## Calculated formation energy and net spin moment per atom for crystals that contain copper

Each row is one of 6 crystals that contain copper, and the columns give the formation energy and net spin moment per atom. The numbers are calculated, using PBE+U as implemented in VASP.

```
crystal              formation energy (eV/atom)  net moment per atom (μB)
Ni2Cu3AgF12 (Cmmm)                        −1.92                     0.000
VFe2Cu3O6 (P-3m1)                         −1.50                     0.000
Zr2FeCuF11 (C2/m)                         −3.41                     0.267
MgNi4Cu3O8 (R-3m)                         −1.26                     0.312
Cr2CuSe2O10 (C2/m)                        −1.33                     0.333
Gd2Ga3Cu (P6_3/mmc)                       −0.47                     2.519
```

In general, a larger net spin moment per atom comes with a higher formation energy in this table, with some exceptions. Zr2FeCuF11 and VFe2Cu3O6 go against the trend. Zr2FeCuF11 has the larger net spin moment per atom of the two (0.267 μB versus 0.000 μB), but its formation energy of −3.41 eV/atom is lower than the −1.50 eV/atom we get for VFe2Cu3O6. Keep in mind that a calculation of this kind cannot show whether each of these crystals can actually be made. Some of them exist only on paper.